This table collects our rVV10 results for the effective hole mass, elastic constant C11, minimum direct gap and volume per atom of 6 crystals that contain tellurium. We run all calculations in the unnamed plane-wave code.

```
crystal	hole mass (mₑ)	C11 (GPa)	minimum direct gap (eV)	volume per atom (Å³)
SiBiTe3 (R-3)	0.3	59.24	0.447	34.3
GeBi2Te4 (R-3m)	0.1	72.14	0.501	33.9
GeBiSbTe4 (R-3m)	0.1	74.11	0.390	33.2
Sc2GeSb2Te7 (P3m1)	0.3	72.10	0.527	31.6
ScSiTe3 (P-31m)	0.3	74.88	0.882	31.1
Sc2Ge2Te5 (P-3m1)	0.8	74.91	0.850	29.8
```

The volume per atom tends to fall as the elastic constant C11 rises: where the elastic constant C11 is higher, the volume per atom is mostly smaller. GeBi2Te4 and Sc2GeSb2Te7 go against this tendency: GeBi2Te4 has the higher elastic constant C11 (72.14 GPa against 72.10 GPa), yet its volume per atom is larger, 33.9 Å³ against 31.6 Å³.

The mean elastic constant C11 comes to 68.50 GPa for the 3 crystals that contain bismuth and to 73.96 GPa for the others. Sc2Ge2Te5 has the highest elastic constant C11 in the table, 74.91 GPa, and SiBiTe3 has the lowest elastic constant C11, 59.24 GPa.